Table of volume per atom and density: crystals of space group C2/m

Listed below are 11 crystals of space group C2/m together with their volume per atom and density. The values come from SevenNet-l3i5 calculations performed in SevenNet 0.13.0. The mean atomic mass is not a calculated result but follows directly from the chemical formula.

\begin{tabular}{lrrr}
\hline
crystal & volume per atom (Å³) & density (g/cm³) & mean atomic mass (u) \\
\hline
Ni3Pd2 & 12.822 & 10.07 & 77.8 \\
Pb2TeO5 & 18.635 & 6.93 & 77.7 \\
Hf4Ti4C5 & 14.008 & 8.80 & 74.3 \\
TiTa2NbC4 & 11.057 & 10.34 & 68.8 \\
Ge4SeS3 & 20.909 & 4.62 & 58.2 \\
ZrNb2N3 & 11.430 & 7.73 & 53.2 \\
Na2IrO3 & 11.772 & 6.73 & 47.7 \\
Si3Ge2 & 21.686 & 3.51 & 45.9 \\
Zr2HfTiO8 & 12.505 & 5.94 & 44.7 \\
NbO2 & 14.035 & 4.93 & 41.6 \\
YCN & 14.012 & 4.54 & 38.3 \\
\hline
\end{tabular}

The densities and volumes per atom broadly run against each other: where the density is higher, the volume per atom is mostly smaller. Hf4Ti4C5 and Na2IrO3 run counter to this tendency. Hf4Ti4C5 has the higher density of the two, 8.80 g/cm³ against 6.73 g/cm³, but a larger volume per atom, 14.008 Å³ against 11.772 Å³.

The atoms of Hf4Ti4C5 are on average heavier than those of Na2IrO3 (74.3 u against 47.7 u). This outweighs the larger volume per atom of Hf4Ti4C5 and makes it the denser crystal, since density is the mean atomic mass divided by the volume per atom. With densities of 4.62 g/cm³ and 4.54 g/cm³, Ge4SeS3 and YCN are nearly alike in this respect, but their volumes per atom, 20.909 Å³ and 14.012 Å³, are clearly apart.